### Calculated formation energy, volume per atom and degree of spin polarisation near the Fermi level for crystals that contain copper

The following 8 crystals that contain copper were calculated with PBEsol in the unnamed code. The table gives their formation energy, volume per atom and degree of spin polarisation near the Fermi level. Mean atomic masses are taken from the chemical formulas, not from the calculations.

| crystal | structure | formation energy (eV/atom) | mean atomic mass (u) | volume per atom (Å³) | degree of spin polarisation (%) |
|---|---|---|---|---|---|
| BaCu3O4 | Cmmm | −1.1345 | 49 | 14.71 | 1 |
| VCu3 | P6_3/mmc | 0.2012 | 60 | 11.99 | 1 |
| MnCuTe2 | P4/mmm | 0.0432 | 93 | 20.73 | 10 |
| Fe2Cu2Te3S | C2 | 0.0148 | 82 | 21.13 | 19 |
| ZnCu3O4 | Cmmm | −0.6513 | 40 | 9.32 | 25 |
| RbAlCuN2 | P-4m2 | −0.1746 | 41 | 16.52 | 27 |
| AlCoCuRu | P4mm | −0.0741 | 63 | 12.05 | 38 |
| MnGaCu2Te4 | I-4 | −0.1092 | 95 | 26.42 | 99 |

Ranked by volume per atom, the crystals largely follow the same ranking in mean atomic mass, but the match is not exact. One exception is RbAlCuN2 compared with VCu3. Its volume per atom of 16.52 Å³ exceeds the 11.99 Å³ of VCu3, while its mean atomic mass of 41 u is lower than the 60 u of VCu3. At 26.42 Å³, the volume per atom of MnGaCu2Te4 is the largest in the set. The volume per atom of ZnCu3O4, 9.32 Å³, is the smallest. Crystals that contain tellurium, 3 in total, average 22.76 Å³ in volume per atom, compared with 12.92 Å³ for the remaining ones.

These calculations do not establish that every crystal listed can be made. Some are known only on paper.